The table lists surface energy and mean nearest-neighbour distance for 12 films that contain cadmium, calculated with PET-OMAD-S in UPET.

\begin{tabular}{lrrrr}
\hline
crystal & crystal structure & film & surface energy (J/m²) & mean nearest-neighbour distance (Å) \\
\hline
CdSiP2(110) & I-42d & 18.0 Å & 0.808 & 2.307 \\
Zn2Cd3S5(010) & Cm & 4.0 Å & 0.362 & 2.326 \\
Zn2CdSe2S(010) & Cm & 6.1 Å & 0.414 & 2.356 \\
ZnCd3Se2S2(010) & Cm & 8.3 Å & 0.332 & 2.420 \\
ZnCd2Se3(100) & I-4m2 & 4.3 Å & 0.298 & 2.471 \\
Cd3Se2S(100) & I-4m2 & 8.6 Å & 0.352 & 2.533 \\
Be2Cd2HgTe5(11-20) & R3m & 4.3 Å & 0.182 & 2.549 \\
Cd5Te3Se2(100) & I-4m2 & 9.0 Å & 0.267 & 2.669 \\
Cd2Pb3Te2S3(11-20) & R3m & 6.3 Å & 0.436 & 2.688 \\
Mg2Cd3Te5(11-20) & R3m & 6.9 Å & 0.311 & 2.755 \\
NaCd(010) & Pmmn & 7.8 Å & 0.307 & 3.042 \\
CaLaCd2(110) & Heusler & 5.4 Å & 0.640 & 3.177 \\
\hline
\end{tabular}

Values of mean nearest-neighbour distance run from 2.307 Å (CdSiP2(110)) up to 3.177 Å (CaLaCd2(110)). Sorting by the mean nearest-neighbour distance gives no clear trend in the surface energy.